The table lists the formation energy, bulk modulus and volume per atom of 7 crystals of space group P4/mmm that contain antimony, which we calculate with PBEsol in GPAW.

```
crystal    formation energy (eV/atom)  bulk modulus (GPa)  volume per atom (Å³)
GaInSb2                        0.0354               61.09                25.301
SbSe3                          0.1004               75.10                23.473
NaSb                          -0.3072               37.43                25.212
Li6BiSb                       -0.6062               32.24                17.893
ScAlSb2                       -0.4065               67.45                24.113
Cs2CuSbF6                     -2.1670               28.18                19.341
Li6SbAs                       -0.6589               37.10                15.778
```

GaInSb2 shows the largest volume per atom in the table (25.301 Å³), while Li6SbAs shows the smallest (15.778 Å³). Where the formation energy is higher, the volume per atom is usually larger too. One exception involves SbSe3 and NaSb. The formation energy of SbSe3 is higher (0.1004 eV/atom against -0.3072 eV/atom), but its volume per atom is smaller (23.473 Å³ against 25.212 Å³).